# Outward shift of the neighbours, maximum shift of a host atom and defect formation energy across point defects in crystals that contain nitrogen

What follows is a table of 17 point defects in crystals that contain nitrogen. The outward shift of the neighbours, maximum shift of a host atom and defect formation energy in it were calculated at the PET-MAD-S 1.6 level with UPET 0.3.1.

```
crystal	crystal structure	defect	mean outward shift of neighbours (Å)	max. shift of a host atom (Å)	defect formation energy (eV)
ZrN	rock salt	N vacancy, cell of 31 atoms	0.022	0.02	-1.0
Al2Ga2PN3	Cm	N-on-P antisite, cell of 32 atoms	-0.254	0.33	-2.5
ZrHfTiN3	P3m1	N vacancy (next to 3 Hf and 3 Zr), cell of 23 atoms	0.002	0.04	3.2
Sc3GaN4	P4/mmm	Ga-on-Sc antisite (site 2 of 2), cell of 32 atoms	-0.017	0.03	4.4
YInN2	P4/mmm	N vacancy (next to 4 In and 2 Y), cell of 31 atoms	0.015	0.13	1.3
Hf3NbN4	Pm-3m	N vacancy (next to 6 Hf), cell of 31 atoms	-0.025	0.03	3.2
Sc2InN3	P-3m1	N vacancy (next to 3 In and 3 Sc), cell of 23 atoms	-0.005	0.08	2.6
HfTi3N4	Cmmm	N vacancy (next to 1 Hf and 5 Ti), cell of 31 atoms	0.045	0.06	2.8
HfTi5N6	P-3m1	Ti vacancy (site 3 of 3), cell of 47 atoms	0.069	0.09	3.0
Ga2PN	R3m	N-on-P antisite, cell of 28 atoms	-0.251	0.25	-0.6
Hf4AlN3	P6_3/mmc	Hf-on-Al antisite, cell of 48 atoms	0.038	0.09	1.2
ScAlN2	Cm	Sc vacancy (site 3 of 3), cell of 35 atoms	0.103	0.18	8.8
ZrHfCN	R-3m	C-on-N antisite (next to 6 Hf), cell of 32 atoms	-0.024	0.03	1.8
TaNbN2	Pm	Ta vacancy (site 3 of 3), cell of 23 atoms	0.116	0.16	3.9
Hf2TiN3	P-3m1	Hf vacancy (site 1 of 2), cell of 47 atoms	0.067	0.10	2.0
ZrTiN2	P4/mmm	Zr vacancy, cell of 31 atoms	0.014	0.11	3.5
Ta3WN4	P-6m2	Ta vacancy (site 1 of 2), cell of 31 atoms	0.076	0.13	0.7
```

For these crystals, knowing the outward shift of the neighbours doesn't tell you much about the maximum shift of a host atom. The largest maximum shift of a host atom in the table belongs to the N-on-P antisite in Al2Ga2PN3 (0.33 Å). The smallest belongs to the N vacancy in ZrN (0.02 Å). Splitting the table helps here: 3 crystals contain gallium, with a mean maximum shift of a host atom of 0.20 Å, while the others average 0.09 Å. These are neutral defects, with energies given for exchange of atoms with the pure elements.